Calculated band gaps for crystals that contain scandium

The table listed the band gaps of 7 crystals that contain scandium, calculated with LDA in FLEUR MaX-R8.1. The crystal structures had been relaxed beforehand with r2SCAN+D3(BJ). The mean atomic mass was not a calculated result. It followed directly from the chemical formula.

```
crystal	mean atomic mass (u)	band gap (eV)
ScHO2 (R-3m)	19	3.896
ScHO2 (P6_3/mmc)	19	3.581
ScCl3 (R-3)	38	3.479
ScAgO2 (P4/mmm)	46	0.000
ScAlSe3 (P3m1)	62	1.085
Sc2GeTe4 (R-3m)	96	0.000
ScSbTe2Se (P2_1/m)	100	0.739
```

The table showed a tendency for crystals of larger band gap to have a lower mean atomic mass. An exception was ScSbTe2Se: its band gap of 0.739 eV was larger than the 0.000 eV of ScAgO2, yet its mean atomic mass, 100 u, was higher than that of ScAgO2, 46 u.